The table below collects the density of states near the Fermi level, distance to the site's neighbours and change in volume per atom for 9 point defects in crystals that contain antimony. Every value comes from an LDA calculation carried out in VASP 6.6.1.

| crystal | crystal structure | defect | DOS within 0.4 eV of the Fermi level (states/eV per atom) | mean distance to neighbours (Å) | change in volume (%) |
|---|---|---|---|---|---|
| MnRu2Sb | Heusler | Co-doped, cell of 32 atoms | 0.7 | 2.633 | -0.46 |
| La3Si3Sb | P-6m2 | Sn-doped, cell of 28 atoms | 0.5 | 2.612 | -0.07 |
| Zr5SiSb3 | P6_3/mcm | 8.33% Sn | 0.4 | 3.156 | 0.09 |
| LaPd2Sb2 | P4/nmm | K-doped, cell of 30 atoms | 0.4 | 3.553 | 0.41 |
| CdCoSb2S2 | Pm | P-doped, cell of 24 atoms | 0.4 | 2.440 | -0.15 |
| Ag3Sb | Pmm2 | Mg-doped, cell of 32 atoms | 0.3 | 2.976 | 0.42 |
| Ga2InSbAs2 | P3m1 | Fe-doped, cell of 24 atoms | 0.3 | 2.381 | -1.75 |
| GaInSbAs | R3m | 25% Zn, +1.5% biaxial strain in the (0001) plane | 0.2 | 2.557 | 0.03 |
| GaInSb2 | P3m1 | 11.1% Si | 0.1 | 2.645 | 0.25 |

Across the table, crystals with a larger distance to the site's neighbours tend to have a larger change in volume per atom as well, although the trend is not strict. Set against GaInSbAs with 25% Zn, Co-doped MnRu2Sb breaks the pattern: with 2.633 Å its distance to the site's neighbours is larger than the 2.557 Å of GaInSbAs with 25% Zn, but with -0.46 % its change in volume per atom is smaller than the 0.03 % of GaInSbAs with 25% Zn. The change in volume per atom is largest for Mg-doped Ag3Sb, with 0.42 %, and smallest for Fe-doped Ga2InSbAs2, with -1.75 %.